# Crystals of space group I4mm that contain oxygen: volume per atom, band gap and lattice parameter c

For 8 crystals of space group I4mm that contain oxygen, the volume per atom, band gap and lattice parameter c were calculated with LDA+U in SIESTA 5.4.2 and are given below. The mean atomic mass follows directly from the composition and is not a calculated quantity.

```
crystal   mean atomic mass (u)  volume per atom (Å³)  band gap (eV)   c (Å)
BaTiPbO4                 65.20                  14.2            1.9  12.990
HfWO5                    63.19                  18.8            1.3   9.576
TaSbO5                   54.67                  18.3            1.6   9.209
TaNbO5                   50.55                  18.4            1.1   9.509
BaSrTiO4                 48.12                  14.0            2.2  12.800
TiWO5                    44.53                  17.2            0.7   9.153
WSiO5                    41.70                  14.5            1.5   8.463
BaCaTiO4                 41.32                  13.5            2.1  12.517
```

Band gap and volume per atom mostly move in opposite directions in this set. HfWO5 has a larger band gap than TiWO5, 1.3 eV against 0.7 eV, but a larger volume per atom, 18.8 Å³ against 17.2 Å³. This runs against the trend.

Crystals that contain barium, 3 in total, average 13.9 Å³ in volume per atom. The remaining crystals average 17.4 Å³. In the table, BaCaTiO4 has the smallest volume per atom, 13.5 Å³, and HfWO5 the largest, 18.8 Å³.